For 11 crystals that contain germanium, the net spin moment per atom, density of states near the Fermi level and degree of spin polarisation near the Fermi level were calculated with LDA using SIESTA 5.4.2, and the results are given below. Relaxed structures from PBE served as input for the calculations reported here. The mean atomic mass is not a calculated result but follows directly from the chemical formula.

```
crystal             mean atomic mass (u)  net moment per atom (μB)  DOS within 0.2 eV of the Fermi level (states/eV per atom)  degree of spin polarisation (%)
Co6SiGe (P4/mmm)                    56.8                       0.4                                                       1.65                             38.8
HfFeGe (P-62m)                     102.3                       0.3                                                       0.75                             27.4
Co2PdPtGe2 (P-6m2)                  94.1                       0.3                                                       1.04                             45.3
Fe6SiGe (P4/mmm)                    54.5                       1.6                                                       0.87                             66.1
MgCo4Ge (P-6m2)                     55.4                       0.6                                                       1.69                             59.0
Co2PdRuGe2 (P-6m2)                  78.4                       0.2                                                       1.27                             38.6
CrGeTe2 (Pnnm)                      95.0                       1.0                                                       0.26                             97.9
FeGe (P6/mmm)                       64.2                       0.6                                                       0.84                             54.8
Mn6SiGe (P4/mmm)                    53.8                       1.2                                                       1.17                             59.1
MnCo2RuGe2 (P-3m1)                  69.9                       0.8                                                       0.52                             60.1
Co2PdIrGe2 (P-6m2)                  93.6                       0.3                                                       1.14                             47.1
```

Of all entries, CrGeTe2 has the highest degree of spin polarisation near the Fermi level, at 97.9 %, and HfFeGe the lowest, at 27.4 %. In general, a larger net spin moment per atom goes with a higher degree of spin polarisation near the Fermi level in this table, although the relation does not hold for every pair. An exception to this tendency is Co6SiGe: its net spin moment per atom is larger than that of Co2PdIrGe2 (0.4 μB against 0.3 μB), yet its degree of spin polarisation near the Fermi level is lower (38.8 % against 47.1 %).